Below are 11 point defects in crystals that contain yttrium with their defect formation energy, maximum shift of a host atom and outward shift of the neighbours. The values come from calculations with SevenNet-0, run in SevenNet 0.13.0.

\begin{tabular}{lrrrrr}
\hline
crystal & crystal structure & defect & defect formation energy (eV) & max. shift of a host atom (Å) & mean outward shift of neighbours (Å) \\
\hline
YSc3O6 & R3 & Y vacancy, cell of 39 atoms & 11.6 & 0.3 & 0.26 \\
Ba2YTi3O8 & P4/mmm & O vacancy (site 3 of 3), cell of 27 atoms & 5.3 & 0.3 & 0.22 \\
Y2Sc3AlN6 & P3m1 & Y vacancy (site 2 of 2), cell of 35 atoms & 6.4 & 0.2 & 0.14 \\
Y2SiGeO7 & Cm & Ge-on-Si antisite, cell of 55 atoms & 3.4 & 0.3 & 0.11 \\
YNi2B2C & I4/mmm & Ni vacancy, cell of 29 atoms & 1.6 & 0.1 & 0.11 \\
YB2C2 & P4/mbm & B vacancy, cell of 39 atoms & 1.9 & 0.2 & 0.10 \\
YScInN3 & P3m1 & Sc-on-In antisite, cell of 24 atoms & -4.6 & 0.1 & -0.04 \\
Y2AlGaNi8 & Cmmm & Al-on-Y antisite, cell of 36 atoms & 1.5 & 0.3 & -0.07 \\
Y2ScInN4 & R3m & Sc-on-Y antisite (site 2 of 2), cell of 32 atoms & -0.4 & 0.1 & -0.08 \\
YGa5Co & P4/mmm & Ga-on-Y antisite, cell of 28 atoms & 2.7 & 0.1 & -0.08 \\
Ba2YNbO6 & Fm-3m & Y-on-Ba antisite, cell of 30 atoms & 1.4 & 0.2 & -0.10 \\
\hline
\end{tabular}

The largest value of the defect formation energy is 11.6 eV, for the Y vacancy in YSc3O6. The smallest is -4.6 eV, for the Sc-on-In antisite in YScInN3. Crystals with a higher defect formation energy mostly have a larger outward shift of the neighbours. Compare the Ga-on-Y antisite in YGa5Co and the Sc-on-In antisite in YScInN3. The Ga-on-Y antisite in YGa5Co has a higher defect formation energy, 2.7 eV against -4.6 eV. Yet its outward shift of the neighbours is smaller, -0.08 Å against -0.04 Å. The mean defect formation energy is 5.4 eV for the crystals that contain oxygen. There are 4 of them. The mean for all other crystals is 1.3 eV. All defects are neutral. Atoms are exchanged with the pure elements.